# A table of mean nearest-neighbour distance and lattice parameter c for crystals of space group C222 that contain selenium

In this example we computed the mean nearest-neighbour distance and lattice parameter c of 8 crystals of space group C222 that contain selenium. Every calculation used PBEsol and was run in GPAW 26.7.0.

| crystal | mean nearest-neighbour distance (Å) | c (Å) |
|---|---|---|
| Fe2TeSe | 2.37 | 5.348 |
| Zn3Te2Se | 2.52 | 5.912 |
| Mn2TeSe | 2.51 | 5.927 |
| Sn2Se6C | 2.25 | 7.212 |
| GaGe2Sb3Se8 | 2.71 | 7.888 |
| ScGe2Sb3Se8 | 2.74 | 7.916 |
| InGe2Sb3Se8 | 2.77 | 7.959 |
| Ge2BiSb3Se8 | 2.78 | 8.007 |

The mean nearest-neighbour distance and the lattice parameter c tended to move together. Crystals whose mean nearest-neighbour distance was larger mostly had a lattice parameter c that was larger. The trend did not hold for every pair. Zn3Te2Se had the larger mean nearest-neighbour distance (2.52 Å against 2.25 Å), yet its lattice parameter c (5.912 Å) was smaller than that of Sn2Se6C (7.212 Å). Of all the crystals, Ge2BiSb3Se8 had the largest mean nearest-neighbour distance (2.78 Å), while Sn2Se6C had the smallest (2.25 Å).